Calculations with MEAM, run in LAMMPS, provide the mean nearest-neighbour distance and surface energy of the 14 films that contain nickel below.

| crystal | crystal structure | film | mean nearest-neighbour distance (Å) | surface energy (J/m²) |
|---|---|---|---|---|
| Fe3Co2Ni(100) | Cmmm | 3.8 Å | 2.4273 | 2.15 |
| Fe2CoNi(100) | Imm2 | 6.2 Å | 2.4358 | 2.21 |
| Ni4Pd(10-11) | R-3m | 8.8 Å | 2.4671 | 1.73 |
| Al2Ni(11-20) | CdI2 type | 7.0 Å | 2.4691 | 1.24 |
| Ni2Pt(100) | Immm | 6.7 Å | 2.4835 | 2.14 |
| NiCu(100) | C2/m | 12.1 Å | 2.4882 | 1.33 |
| MnNi3(111) | Cu3Au type | 6.1 Å | 2.4884 | 1.56 |
| AlNi(110) | CsCl type | 6.1 Å | 2.4893 | 1.65 |
| NiCu5(100) | C2/m | 11.4 Å | 2.4894 | 1.44 |
| Ni3Pd2(110) | I4/mmm | 7.6 Å | 2.4906 | 1.78 |
| TiNi3(0001) | P6_3/mmc | 10.3 Å | 2.5055 | 2.10 |
| VNi2(010) | Immm | 8.9 Å | 2.5172 | 2.54 |
| Ni3Pd(100) | Pmmn | 8.4 Å | 2.5313 | 1.49 |
| NiPt(11-20) | R-3m | 9.5 Å | 2.5467 | 2.10 |

Knowing the mean nearest-neighbour distance of a crystal here says little about its surface energy.